In this table you will find 11 films that contain strontium. I computed their electron affinity, band gap and ionisation energy with HSE06@PBE, running GPAW 26.7.0. The crystal structures had been relaxed beforehand with a different method, PBEsol.

| crystal | crystal structure | film | electron affinity (eV) | band gap (eV) | ionisation energy (eV) |
|---|---|---|---|---|---|
| SrBiSbO6(11-20) | P312 | 5.4 Å | 4.94 | 3.0 | 7.917 |
| SrAlGeH(11-20) | P3m1 | 8.5 Å | 3.20 | 1.0 | 4.187 |
| Sr3GaN3(0001) | P6_3/m | 13.4 Å | 2.59 | 1.6 | 4.170 |
| SrCaSn(010) | Pnma | 10.3 Å | 2.52 | 0.6 | 3.076 |
| SrCdF4(11-20) | R-3m | 7.9 Å | 2.24 | 6.1 | 8.375 |
| Sr2MgB2S6(100) | C2/m | 4.8 Å | 1.99 | 3.0 | 5.016 |
| SrS(001) | rock salt | 12.0 Å | 1.71 | 3.5 | 5.254 |
| SrSnO2(010) | P2_1/m | 6.6 Å | 1.59 | 3.0 | 4.609 |
| SrSO3(010) | P2_1/m | 15.7 Å | 1.35 | 5.5 | 6.836 |
| Sr2CN2Cl2(010) | C2/m | 6.3 Å | 1.30 | 4.1 | 5.383 |
| SrCa3O4(010) | C2/m | 3.4 Å | 1.26 | 3.6 | 4.833 |

Where the band gap is larger, the ionisation energy is mostly higher as well. I would point to SrCa3O4(010) and SrBiSbO6(11-20) as a case that goes against this. Although SrCa3O4(010) has the larger band gap (3.6 eV, compared with 3.0 eV), its ionisation energy (4.833 eV) is lower than that of SrBiSbO6(11-20) (7.917 eV). The band gap ranges from 0.6 eV for SrCaSn(010) up to 6.1 eV for SrCdF4(11-20).